# Band gaps in crystals that contain sulfur, computed values

For 18 crystals that contain sulfur, band gaps were computed using TASK in VASP, and the results are collected below. The crystal structures were relaxed beforehand with r2SCAN. Unlike the other columns, the mean atomic mass needs no calculation, only the formula.

```
crystal,band gap (eV),mean atomic mass (u)
Al2Se2S (Imm2),3.7,48.79
GaIn3S6 (P1),2.5,60.65
HfZnCu2S4 (I-42m),1.8,62.40
Ga2Se2S (Imm2),2.6,65.89
CdAg2SnSe2S2 (Aem2),0.0,83.62
ZrSnS4 (I-4),2.2,56.36
Ga3InS6 (P1),3.1,51.63
Sn2Se3S (C2),2.5,84.40
Ba4TiSn3S12 (I4mm),0.0,66.90
NiCu2SnS4 (I-4),0.0,54.09
BaWS4 (I4_1/a),2.2,74.90
PbSeS (P4/mbm),0.6,106.08
SrNiS3 (P6_3/mmc),0.0,48.50
SnS (Pnma),1.8,75.38
Al8SiCS2N4 (Amm2),0.0,23.51
Zn3Be2SeS4 (I-4m2),4.2,42.14
MgZn2Se2S (P3m1),1.1,57.51
SnSeS (I2_12_12_1),2.7,76.58
```

Similar mean atomic mass, different band gap: Ga2Se2S has 65.89 u and 2.6 eV, Ba4TiSn3S12 has 66.90 u and 0.0 eV. Plotted against each other, mean atomic mass and band gap show no clear pattern for these crystals. Mean band gap: 2.7 eV for the 3 crystals that contain gallium, 1.5 eV for all others.